For 11 crystals that contain nickel, the Drude plasma energy and elastic constant C44 were calculated with PBEsol using VASP 6.6.1, and the results are collected in the following table.

\begin{tabular}{lrrr}
\hline
crystal & structure & Drude plasma energy (eV) & C44 (GPa) \\
\hline
NiW & P4/mmm & 6.479 & 168 \\
AlNi3 & Cu3Au type & 4.391 & 145 \\
HfNiGe & P6\_3mc & 2.008 & 107 \\
VNiSi & half-Heusler & 2.921 & 93 \\
NiCu2Ag & P4/mmm & 5.953 & 88 \\
FeNiPt & P3m1 & 6.538 & 80 \\
Mg2Ni3B & R-3m & 4.030 & 64 \\
YNi2 & cubic Laves & 2.921 & 64 \\
CdNi3C & Pm-3m & 3.436 & 54 \\
In2Ni3Sn & P6/mmm & 4.995 & 51 \\
CoNiSi & half-Heusler & 4.318 & 17 \\
\hline
\end{tabular}

In this table, the elastic constant C44 and the Drude plasma energy show no clear relation to each other. In this set, FeNiPt stands at the top in Drude plasma energy, with 6.538 eV, and HfNiGe at the bottom, with 2.008 eV.